A look at lattice parameter a and Fermi velocity in crystals of space group F-43m that contain gold

For 12 crystals of space group F-43m that contain gold, we calculated the lattice parameter a and Fermi velocity. The calculations used PBEsol and were carried out in VASP 6.6.1. The mean atomic mass is not a computed result. It follows directly from each formula.

| crystal | mean atomic mass (u) | a (Å) | mean Fermi velocity (×10⁵ m/s) |
|---|---|---|---|
| MgCdAuSn | 113 | 6.9211 | 10.243 |
| TiCu2Au | 93 | 6.0709 | 3.270 |
| ZnNiAuPd | 107 | 6.0310 | 4.963 |
| ScAlCdAu | 95 | 6.6379 | 7.110 |
| AgAu2Pt | 174 | 6.4005 | 9.076 |
| LiGaCuAu | 84 | 6.0405 | 11.623 |
| LiTlCuAu | 118 | 6.3330 | 11.774 |
| AgAu2Sn | 155 | 6.6712 | 9.328 |
| LiAlCuAu | 74 | 6.0197 | 11.785 |
| LiInCuAu | 96 | 6.2383 | 12.328 |
| CdAu2Sn | 156 | 6.8348 | 11.496 |
| LiMgAuSn | 87 | 6.5995 | 7.955 |

- At the top of the Fermi velocity scale sits LiInCuAu, with 12.328 ×10⁵ m/s. At the bottom sits TiCu2Au, with 3.270 ×10⁵ m/s.
- For this set of crystals, the lattice parameter a does not track the Fermi velocity.
- Among the crystals, 5 contain lithium. Their mean Fermi velocity is 11.093 ×10⁵ m/s, compared with 7.927 ×10⁵ m/s for the others.
- Look at LiAlCuAu 11.785 ×10⁵ m/s, LiGaCuAu 11.623 ×10⁵ m/s, LiInCuAu 12.328 ×10⁵ m/s, LiTlCuAu 11.774 ×10⁵ m/s. Here one element steps down its group of the periodic table, but the Fermi velocity does not change in a single direction.